This table collects 15 crystals of space group I4_1/amd together with their volume per atom, density and band gap. The values come from calculations with PBE, run in GPAW 26.7.0. Unlike the other columns, the mean atomic mass is not calculated from the crystal structure but from the formula alone.

```
crystal  mean atomic mass (u)  volume per atom (Å³)  density (g/cm³)  band gap (eV)
TaW                    182.39                 17.01            17.80           0.00
PdPt                   150.75                 15.40            16.25           0.00
CuPt                   129.31                 14.02            15.31           0.00
GaCuSe2                 72.80                 18.81             6.43           0.00
BaSi2                   64.50                 25.93             4.13           0.00
LiAg                    57.41                 16.49             5.78           0.00
LiLuO2                  53.48                 12.26             7.24           3.84
LuAsO4                  52.31                 13.14             6.61           3.50
Si2Ge                   42.93                 21.54             3.31           0.49
CeVO4                   42.51                 14.66             4.81           0.00
ZnCdF4                  42.30                 12.25             5.73           2.96
TiNbN2                  42.20                 10.19             6.88           0.00
Ti2N                    36.58                 12.74             4.77           0.00
MnCoO2                  36.47                 10.00             6.06           0.00
LiTiO2                  21.70                  8.88             4.06           0.00
```

There is a tendency here: a larger volume per atom usually goes along with a higher mean atomic mass. Si2Ge and CuPt go against this. With 21.54 Å³, Si2Ge has the larger volume per atom (for CuPt it is 14.02 Å³), but the mean atomic mass of Si2Ge, 42.93 u, is lower than that of CuPt, 129.31 u. BaSi2 and TaW are another exception: BaSi2 has the larger volume per atom (25.93 Å³ against 17.01 Å³), yet its mean atomic mass is lower than that of TaW (64.50 u against 182.39 u). The volume per atom runs from 8.88 Å³ for LiTiO2 up to 25.93 Å³ for BaSi2. If you take only the 3 crystals that contain titanium, their volume per atom averages 10.60 Å³, compared with 15.96 Å³ for the rest.

Expect the PBE densities to be slightly too low, because the volumes usually come out slightly larger than measured.